### Calculated band gap and volume per atom of crystals of space group R3m

The following table gives the band gap and volume per atom of 16 crystals of space group R3m, as calculated with GFN1-xTB in tblite 0.8.0. The mean atomic mass required no calculation of the crystal and was obtained from the formula alone.

\begin{tabular}{lrrr}
\hline
crystal & band gap (eV) & volume per atom (Å³) & mean atomic mass (u) \\
\hline
SiGe3PbC5 & 2.087 & 12.996 & 51 \\
Si3GeC4 & 2.010 & 11.517 & 26 \\
B5P2N3 & 1.163 & 8.236 & 16 \\
B5PN4 & 0.946 & 7.009 & 14 \\
ZrSi4C5 & 0.889 & 12.379 & 26 \\
TiSi3C4 & 0.678 & 11.283 & 23 \\
GaB3P2N2 & 0.620 & 10.683 & 24 \\
B8As3PN4 & 0.290 & 9.556 & 25 \\
Si2Ge3 & 0.233 & 23.306 & 55 \\
SiGe3 & 0.209 & 23.730 & 61 \\
NbSi4C5 & 0.000 & 11.777 & 27 \\
TaSi4Ge3C2 & 0.000 & 15.660 & 54 \\
Si12SnPbC2 & 0.000 & 20.179 & 43 \\
AlB4PN4 & 0.000 & 8.207 & 16 \\
Si4Ge3PbC2 & 0.000 & 18.253 & 56 \\
Si4Ge2PbC3 & 0.000 & 16.055 & 50 \\
\hline
\end{tabular}

The volume per atom was largest for SiGe3, at 23.730 Å³, and smallest for B5PN4, at 7.009 Å³. On the whole, the volume per atom increased with the mean atomic mass, so that crystals with a higher mean atomic mass mostly had a larger volume per atom.

A comparison of TaSi4Ge3C2 and Si12SnPbC2 gave a contrary result: TaSi4Ge3C2 had a higher mean atomic mass (54 u, against 43 u for Si12SnPbC2), but its volume per atom was smaller (15.660 Å³, against 20.179 Å³). The tendency was also broken by B8As3PN4, whose mean atomic mass of 25 u was higher than the 23 u of TiSi3C4, even though its volume per atom was smaller, at 9.556 Å³ compared with 11.283 Å³ for TiSi3C4. The crystals Si2Ge3 and TaSi4Ge3C2 had nearly the same mean atomic mass (55 u and 54 u) but clearly different values of volume per atom (23.306 Å³ and 15.660 Å³). The 5 crystals that contain boron had a mean volume per atom of 8.738 Å³, against 16.103 Å³ for the others.